**Electron mean free path at 300 K, transverse speed of sound and elastic constant C12 of crystals of four elements**

Below are electron mean free path at 300 K, transverse speed of sound and elastic constant C12 for 7 crystals of four elements. Every value is a calculated result. The calculations used PBEsol and were run in the unnamed code.

\begin{tabular}{lrrrr}
\hline
crystal & structure & electron mean free path at 300 K (nm) & transverse speed of sound (km/s) & C12 (GPa) \\
\hline
TiAlWC & P-3m1 & 10 & 3.8 & 54 \\
HfPtRuSi2 & I-4m2 & 6 & 2.9 & 164 \\
ZrAlWC & P-6m2 & 2 & 3.5 & 94 \\
AlWMoC & P3m1 & 5 & 3.4 & 216 \\
TiNiWMo & F-43m & 2 & 2.6 & 199 \\
Zr4AlSiN2 & P-6m2 & 5 & 4.0 & 90 \\
Al3NiIrRu & P3m1 & 26 & 3.1 & 150 \\
\hline
\end{tabular}

The highest elastic constant C12 in the table is that of AlWMoC, 216 GPa. The lowest is that of TiAlWC, 54 GPa. Crystals with a higher transverse speed of sound mostly have a lower elastic constant C12. Compare AlWMoC with HfPtRuSi2. The transverse speed of sound is 3.4 km/s for AlWMoC and 2.9 km/s for HfPtRuSi2, so it is higher for AlWMoC. The elastic constant C12 is 216 GPa for AlWMoC and 164 GPa for HfPtRuSi2, which is higher for AlWMoC.